Below are elastic constant C11, elastic constant C12, elastic constant C13 and lattice parameter c for 6 crystals of space group R3m that contain bromine. Every value is a calculated result. The calculations used SevenNet-l3i5+D3(BJ) and were run in SevenNet.

```
crystal    C11 (GPa)  C12 (GPa)  C13 (GPa)  c (Å)
Cs2SI3Br3         16          9       7.26  19.24
CsKSI3Br3         19         12       8.47  19.21
RbLiIBr           15         20      12.39  23.40
RbLiBrCl          25         20      16.59  21.75
Mg2PBr            74         51      22.79  20.56
Zr2BrN2Cl        161         86      19.88  28.30
```

The largest lattice parameter c in the table is that of Zr2BrN2Cl, 28.30 Å. The smallest is that of CsKSI3Br3, 19.21 Å. Crystals with a larger lattice parameter c mostly have a higher elastic constant C12 as well. Compare RbLiIBr with Mg2PBr. The lattice parameter c is 23.40 Å for RbLiIBr and 20.56 Å for Mg2PBr, so it is larger for RbLiIBr. The elastic constant C12 is 20 GPa for RbLiIBr and 51 GPa for Mg2PBr, which is lower for RbLiIBr. Of the crystals in the table, 3 contain iodine. Their mean lattice parameter c is 20.62 Å. For the rest the mean is 23.54 Å.